## Calculated band gaps for crystals of space group P-43m that contain tellurium

Calculations with LDA in GPAW 26.7.0 supplied the band gaps for the 11 crystals of space group P-43m that contain tellurium listed here. Before these calculations, the structures were relaxed with a different method, PBEsol. Unlike the other columns, the mean atomic mass was not calculated but derived from each formula.

| crystal | band gap (eV) | mean atomic mass (u) |
|---|---|---|
| Be4TeSe3 | 3.570 | 50.1 |
| Be4Te3Se | 2.918 | 62.2 |
| Be3CdTe4 | 1.877 | 81.2 |
| Be3HgTe4 | 1.011 | 92.3 |
| Zn3CdTe4 | 0.878 | 102.4 |
| BeCd3Te4 | 1.094 | 107.1 |
| Zn3HgTe4 | 0.577 | 113.4 |
| Hg4TeS3 | 0.000 | 128.3 |
| ZnHg3Te4 | 0.000 | 147.2 |
| Hg4Te3S | 0.000 | 152.2 |
| CdHg3Te4 | 0.000 | 153.1 |

Averaged over the 5 crystals that contain beryllium, the band gap is 2.094 eV. For the remainder, the average is 0.242 eV. The table points to an inverse tendency: the band gap mostly declines as the mean atomic mass grows. The trend fails for BeCd3Te4 against Be3HgTe4: BeCd3Te4 leads in mean atomic mass (107.1 u against 92.3 u), but its band gap is larger (1.094 eV against 1.011 eV). Measured band gaps are usually larger than those obtained with LDA.